For 10 point defects in crystals that contain oxygen, the maximum atomic orbital moment, maximum atomic spin moment and gap between filled and empty levels given below were computed with VASP 6.6.1 at the r2SCAN+SOC level. The crystal structures entering these calculations had been optimized with r2SCAN.

<table>
<tr><th>crystal</th><th>crystal structure</th><th>defect</th><th>max. orbital moment of an atom (μB)</th><th>max. spin moment of an atom (μB)</th><th>gap between filled and empty levels (eV)</th></tr>
<tr><td>LaAlO3</td><td>R-3c</td><td>25% Ni</td><td>0.038</td><td>1.0</td><td>0.000</td></tr>
<tr><td>LiNbO3</td><td>R3c</td><td>Ca-doped, cell of 40 atoms</td><td>0.002</td><td>0.7</td><td>1.172</td></tr>
<tr><td>Ta2O5</td><td>Cmmm</td><td>25% Mo</td><td>0.071</td><td>0.8</td><td>0.000</td></tr>
<tr><td>ScTaO4</td><td>P2/c</td><td>Mo-doped, cell of 24 atoms</td><td>0.050</td><td>0.8</td><td>0.475</td></tr>
<tr><td>RhBO3</td><td>R-3c</td><td>Pt-doped, cell of 40 atoms</td><td>0.085</td><td>0.5</td><td>0.000</td></tr>
<tr><td>Mg2SiO4</td><td>Cmc2_1</td><td>B-doped, cell of 42 atoms</td><td>0.002</td><td>0.5</td><td>1.309</td></tr>
<tr><td>SiO2</td><td>I-42d</td><td>12.5% Fe</td><td>0.013</td><td>3.3</td><td>0.906</td></tr>
<tr><td>NbPO5</td><td>P4/nmm</td><td>Sn-doped, cell of 28 atoms</td><td>0.168</td><td>0.6</td><td>0.000</td></tr>
<tr><td>BeO</td><td>wurtzite</td><td>6.25% P</td><td>0.000</td><td>0.4</td><td>1.100</td></tr>
<tr><td>Cu2O</td><td>Pn-3m</td><td>Ru-doped, cell of 24 atoms</td><td>0.094</td><td>1.9</td><td>0.063</td></tr>
</table>

Crystals with a larger maximum atomic orbital moment tend to have a smaller gap between filled and empty levels. This tendency is not without exceptions. Although Ru-doped Cu2O has the larger maximum atomic orbital moment (0.094 μB against 0.038 μB for LaAlO3 with 25% Ni), its gap between filled and empty levels of 0.063 eV is larger than that of LaAlO3 with 25% Ni, 0.000 eV.